# Computed maximum atomic spin moment, mean nearest-neighbour distance and band gap for a set of crystals of space group P6_3/mmc that contain oxygen

Listed in this table are 10 crystals of space group P6_3/mmc that contain oxygen, together with their maximum atomic spin moment, mean nearest-neighbour distance and band gap. All values were calculated with PBE using Quantum ESPRESSO 7.5. It is common for PBE to give band gaps smaller than measured ones.

| crystal | max. spin moment of an atom (μB) | mean nearest-neighbour distance (Å) | band gap (eV) |
|---|---|---|---|
| YMnO3 | 3.17 | 1.9993 | 0.0 |
| MnPbO3 | 2.45 | 2.0875 | 0.2 |
| BaMnO3 | 2.45 | 2.1104 | 0.3 |
| SrMnO3 | 2.44 | 2.0794 | 0.2 |
| YTiO3 | 0.29 | 2.0574 | 0.0 |
| InFeO3 | 3.54 | 2.0275 | 0.0 |
| In2Cu2O5 | 0.59 | 2.0308 | 0.0 |
| MnAgO2 | 3.34 | 2.0546 | 0.0 |
| YVO3 | 1.40 | 2.0490 | 0.0 |
| InCoO3 | 1.39 | 1.9727 | 0.0 |

The mean nearest-neighbour distance ranges from 1.9727 Å for InCoO3 to 2.1104 Å for BaMnO3. Crystals with a larger band gap tend, on the whole, to have a larger mean nearest-neighbour distance as well.